# Calculated values of mean nearest-neighbour distance and work function for films with (110) faces

The table below lists the mean nearest-neighbour distance and work function of 6 films with (110) faces. All values were calculated with r2SCAN+D3(BJ)-ATM in the unnamed code.

| crystal | crystal structure | film | mean nearest-neighbour distance (Å) | work function (eV) |
|---|---|---|---|---|
| TiAl2Ag(110) | P4/mmm | 6.1 Å | 2.76 | 4.3 |
| PdPt2(110) | I4/mmm | 5.9 Å | 2.72 | 5.5 |
| Sc5As4Se(110) | I4/m | 12.1 Å | 2.61 | 3.8 |
| WSiGe(110) | I4mm | 7.0 Å | 2.53 | 4.3 |
| AlCu8(110) | I4/mmm | 10.8 Å | 2.50 | 4.5 |
| ZrTiC2(110) | P4/mmm | 6.8 Å | 2.20 | 3.9 |

The mean nearest-neighbour distance ranges from 2.20 Å for ZrTiC2(110) to 2.76 Å for TiAl2Ag(110). Within this set, knowing the work function of a crystal says little about its mean nearest-neighbour distance.